## Mean nearest-neighbour distance and Fermi velocity of crystals that contain silicon from calculation

Below are 9 crystals that contain silicon. For each one, GPAW 26.7.0 calculations at the LDA level give the mean nearest-neighbour distance and Fermi velocity shown.

| crystal | structure | mean nearest-neighbour distance (Å) | mean Fermi velocity (×10⁵ m/s) |
|---|---|---|---|
| SiGe2 | fluorite | 2.63 | 11.830 |
| BaSi2 | P6/mmm | 2.71 | 5.674 |
| VSi2 | I4/mmm | 2.53 | 5.041 |
| WSiGe | I4mm | 2.61 | 4.989 |
| WSiC2 | P-4m2 | 1.93 | 4.161 |
| ZrWSi2 | P-6m2 | 2.44 | 4.118 |
| TaNiSi | half-Heusler | 2.41 | 3.904 |
| TaSiC2 | R3m | 1.75 | 3.704 |
| ZrSiGe2 | P-4m2 | 2.45 | 2.853 |

- You can see a tendency for the Fermi velocity to be higher where the mean nearest-neighbour distance is larger.
- ZrSiGe2 and WSiC2 go against the tendency. The mean nearest-neighbour distance of ZrSiGe2 is larger (2.45 Å, compared with 1.93 Å), and still its Fermi velocity is lower: 2.853 ×10⁵ m/s compared with 4.161 ×10⁵ m/s.
- With mean nearest-neighbour distances of 2.63 Å and 2.61 Å, SiGe2 and WSiGe are close in mean nearest-neighbour distance, yet their Fermi velocities (11.830 ×10⁵ m/s against 4.989 ×10⁵ m/s) are clearly apart.
- The Fermi velocity is highest for SiGe2, at 11.830 ×10⁵ m/s, and lowest for ZrSiGe2, at 2.853 ×10⁵ m/s.